**Reading a table of crystals that contain selenium: density, volume per atom and formation energy**

The table below lists the density, volume per atom and formation energy of 9 crystals that contain selenium, all calculated with PBE in GPAW.

```
crystal	structure	density (g/cm³)	volume per atom (Å³)	formation energy (eV/atom)
W2SeO9	P4/mmm	5.991	13.642	-1.3544
ZrTiSe4	P2_1	5.556	22.661	-1.0912
ScAgSe2	R-3m	5.790	22.280	-1.0447
Li3PSe2S2	P-42m	2.616	21.730	-0.8490
SiSnSe4	P2	4.255	30.091	-0.2813
Zn2Ge2Te3Se	P4/mmm	6.304	24.291	-0.1575
GaAuSe2	I-42m	7.173	24.575	-0.0539
Cu2Se	antifluorite	6.837	16.684	0.0117
AsSe	rock salt	5.857	21.816	0.1145
```

In this table there is no clear relation between the volume per atom and the formation energy. Looking down the volume per atom column, the values run from 13.642 Å³ for W2SeO9 up to 30.091 Å³ for SiSnSe4.